Results for hafnium vacancies: defect formation energy and gap between filled and empty levels

Listed here are the defect formation energy and gap between filled and empty levels of 9 hafnium vacancies. Each value was computed with r2SCAN in VASP 6.6.1.

| crystal | crystal structure | defect | defect formation energy (eV) | gap between filled and empty levels (eV) |
|---|---|---|---|---|
| HfGeO4 | I4_1/a | Hf vacancy, cell of 23 atoms | 17.0 | 4.04 |
| ZrHf3O8 | I-42m | Hf vacancy (site 1 of 2), cell of 23 atoms | 17.1 | 0.75 |
| ScHfTaO6 | P4_2nm | Hf vacancy, cell of 35 atoms | 18.0 | 0.69 |
| ZrHfO4 | Pc | Hf vacancy, cell of 23 atoms | 17.1 | 0.36 |
| HfO2 | P4_2/mnm | Hf vacancy, cell of 23 atoms | 7.1 | 0.00 |
| HfPdSi | Pnma | Hf vacancy, cell of 23 atoms | 4.0 | 0.00 |
| HfNb2O6 | P4_2/mnm | Hf vacancy, cell of 35 atoms | 4.7 | 0.00 |
| BaSrHf2O6 | Cmmm | Hf vacancy, cell of 29 atoms | 18.0 | 0.00 |
| Hf2SiGeO8 | I-4 | Hf vacancy (site 2 of 2), cell of 23 atoms | 19.6 | 0.00 |

The defect formation energy is highest for the Hf vacancy in Hf2SiGeO8 (19.6 eV) and lowest for the Hf vacancy in HfPdSi (4.0 eV). The gap between filled and empty levels and the defect formation energy show no clear relation here. Defect energies are for neutral defects. Atoms are taken from or given to the pure elements.